Poisson's ratio and volume per atom across crystals of space group P3m1

For 18 crystals of space group P3m1, we calculated the Poisson's ratio and volume per atom. The calculations used MACE-MPA-0 and were carried out in MACE. The mean atomic mass is not a computed result. It follows directly from each formula.

| crystal | mean atomic mass (u) | Poisson's ratio | volume per atom (Å³) |
|---|---|---|---|
| ScZrAl | 54.39 | 0.2360 | 20.71 |
| GaInN2 | 53.14 | 0.2747 | 13.83 |
| CoCuRu | 74.52 | 0.2975 | 12.45 |
| GaIn2P3 | 65.38 | 0.3033 | 24.84 |
| Al5BSb6 | 73.02 | 0.3110 | 28.03 |
| GaB2PN2 | 25.06 | 0.3121 | 9.65 |
| AlNiRh | 62.86 | 0.3159 | 13.04 |
| CuRu | 82.31 | 0.3187 | 13.14 |
| In3As2P | 87.55 | 0.3251 | 28.63 |
| In6As5P | 91.21 | 0.3263 | 29.18 |
| V2Si3C5 | 24.62 | 0.3316 | 10.95 |
| HfTiRuN3 | 61.57 | 0.3340 | 10.43 |
| Zn2Cd2SeS3 | 66.34 | 0.3380 | 24.03 |
| ZrNbN | 66.05 | 0.3421 | 14.77 |
| Cd2TeSe | 107.85 | 0.3430 | 33.50 |
| Ta3NbCr8 | 87.64 | 0.3437 | 14.00 |
| Hf2Nb3VN6 | 64.22 | 0.3447 | 10.89 |
| In4SbAsN2 | 85.50 | 0.3981 | 23.49 |

The volume per atom spans a range from 9.65 Å³ for GaB2PN2 to 33.50 Å³ for Cd2TeSe. Look down the table, and a pattern appears. A larger volume per atom generally goes with a higher mean atomic mass. ScZrAl and CoCuRu break the pattern. The volume per atom of ScZrAl, 20.71 Å³, is larger than the 12.45 Å³ of CoCuRu. Even so, its mean atomic mass is lower: 54.39 u against 74.52 u. Crystals that contain arsenic number 3 here. They have a mean volume per atom of 27.10 Å³, while the others have one of 16.95 Å³. Take V2Si3C5 and Hf2Nb3VN6. Their volume per atom is almost equal, at 10.95 Å³ and 10.89 Å³. Yet the mean atomic mass is 24.62 u for one and 64.22 u for the other.